# Calculated shear modulus, bulk modulus, density and volume per atom for crystals of three elements

This table gives calculated values of the shear modulus, bulk modulus, density and volume per atom for 15 crystals of three elements, obtained with r2SCAN in the unnamed code.

| crystal | structure | shear modulus (GPa) | bulk modulus (GPa) | density (g/cm³) | volume per atom (Å³) |
|---|---|---|---|---|---|
| WPN | P3m1 | 155 | 259.49 | 10.29 | 12.31 |
| VWGe | I4mm | 80 | 220.55 | 11.78 | 14.44 |
| Nb5VNi2 | P-4m2 | 84 | 193.02 | 8.38 | 15.68 |
| TaSeN | P4/nmm | 66 | 188.86 | 10.88 | 13.93 |
| NiCuO2 | P-4m2 | 35 | 188.13 | 6.30 | 10.17 |
| ZnSnO3 | R32 | 61 | 179.45 | 6.78 | 11.37 |
| HfPtSi | half-Heusler | 73 | 174.01 | 11.92 | 18.66 |
| Nb4GeC3 | P-43m | 14 | 166.89 | 6.12 | 16.29 |
| Al3PN2 | P3m1 | 74 | 138.28 | 2.92 | 13.27 |
| Ti2N2O | Cmc2_1 | 31 | 95.88 | 2.84 | 16.36 |
| NiAgSn2 | P-3m1 | 37 | 88.80 | 8.47 | 19.79 |
| Si2GeSn | Pmm2 | 50 | 72.64 | 4.27 | 24.07 |
| BaCuGe3 | Fmm2 | 41 | 66.11 | 6.56 | 21.19 |
| Cu4BrCl3 | P-43m | 10 | 54.89 | 4.57 | 20.03 |
| K2SeBr6 | Fm-3m | 8 | 15.14 | 3.65 | 32.17 |

The shear modulus is highest for WPN (155 GPa) and lowest for K2SeBr6 (8 GPa). In most of the table, where the bulk modulus is higher, the shear modulus is higher as well.

NiCuO2 and Al3PN2 run against this tendency. Although the bulk modulus of NiCuO2 is higher, 188.13 GPa as against 138.28 GPa, its shear modulus (35 GPa) is lower than that of Al3PN2 (74 GPa). The mean shear modulus is 82 GPa for the 4 crystals that contain nitrogen and 45 GPa for all others.